## Silver-doped crystals that contain oxygen: computed gap between filled and empty levels and maximum atomic spin moment

The table lists gap between filled and empty levels and maximum atomic spin moment for 6 silver-doped crystals that contain oxygen, calculated at the HSE06 level with the unnamed plane-wave code. All crystal structures are those relaxed with PBEsol before the present runs.

\begin{tabular}{lrrrr}
\hline
crystal & crystal structure & defect & gap between filled and empty levels (eV) & max. spin moment of an atom (μB) \\
\hline
MgZn7O8 & Amm2 & Ag-doped, cell of 32 atoms & 0.000 & 0.29 \\
Zn5CdO6 & P3m1 & Ag-doped, cell of 48 atoms & 0.000 & 0.27 \\
CaZnO2 & P3m1 & Ag-doped, cell of 48 atoms & 0.000 & 0.30 \\
Mg2Zn5O7 & R3m & Ag-doped, cell of 42 atoms & 0.844 & 0.37 \\
SiGeO4 & Cmmm & Ag-doped, −1.5\% biaxial strain in the (001) plane, cell of 48 atoms & 1.490 & 0.33 \\
ZrO2 & P2\_1/c & Ag-doped, cell of 24 atoms & 1.658 & 0.32 \\
\hline
\end{tabular}

Where the maximum atomic spin moment is larger, the gap between filled and empty levels is mostly larger too. Compare Ag-doped Mg2Zn5O7 with Ag-doped ZrO2: the maximum atomic spin moment is 0.37 μB against 0.32 μB, while the gap between filled and empty levels is 0.844 eV against 1.658 eV, so the gap between filled and empty levels of Ag-doped Mg2Zn5O7 is smaller despite its larger maximum atomic spin moment.